## Calculated elastic constant C12 and longitudinal speed of sound of crystals of space group F-43m

The following table contains elastic constant C12 and longitudinal speed of sound for 8 crystals of space group F-43m. The values were calculated with VASP at the PBEsol level. The mean atomic mass is not a result of the calculations but follows directly from the formula.

| crystal | C12 (GPa) | longitudinal speed of sound (km/s) | mean atomic mass (u) |
|---|---|---|---|
| SnSiO4 | 101.9 | 7.3 | 35.1 |
| Be5Au | 55.4 | 6.6 | 40.3 |
| KAl2Ga | 29.6 | 3.8 | 40.7 |
| Li2CuSb | 47.1 | 4.5 | 49.8 |
| KGaIn2 | 25.6 | 2.5 | 84.6 |
| LiAlPtSn | 101.4 | 3.9 | 86.9 |
| CsRbSnBr6 | 9.0 | 2.2 | 90.7 |
| HfTeS | 28.7 | 3.1 | 112.7 |

Crystals with a higher elastic constant C12 tend to have a higher longitudinal speed of sound as well. Against this trend, the longitudinal speed of sound of LiAlPtSn (3.9 km/s) is lower than that of Be5Au (6.6 km/s), even though the elastic constant C12 of LiAlPtSn (101.4 GPa) is higher than that of Be5Au (55.4 GPa). The mean elastic constant C12 amounts to 70.8 GPa among the 3 crystals that contain tin and to 37.3 GPa among the rest.